Below are band gaps for 17 crystals with the wurtzite structure. The values come from LAK calculations run in VASP 6.6.1. These calculations used structures already relaxed with r2SCAN. No calculation went into the mean atomic mass. It is taken from the formula.

| crystal | band gap (eV) | mean atomic mass (u) |
|---|---|---|
| SiC | 3.150 | 20.05 |
| AlN | 5.409 | 20.49 |
| CuF | 0.416 | 41.27 |
| GaN | 2.711 | 41.87 |
| AlAs | 2.378 | 50.95 |
| CdS | 1.964 | 72.23 |
| GaAs | 1.413 | 72.32 |
| AlSb | 1.549 | 74.37 |
| GeSn | 0.000 | 95.67 |
| GaSb | 0.603 | 95.74 |
| ZnTe | 2.077 | 96.49 |
| TaN | 0.000 | 97.48 |
| TaP | 0.000 | 105.96 |
| CdTe | 1.378 | 120.00 |
| TaAs | 0.000 | 127.94 |
| HgSe | 0.000 | 139.78 |
| HgTe | 0.000 | 164.09 |

The table shows a tendency: a larger band gap goes mostly with a lower mean atomic mass. Against the trend, ZnTe has a larger band gap than CuF, 2.077 eV against 0.416 eV, and a mean atomic mass that is higher, 96.49 u against 41.27 u.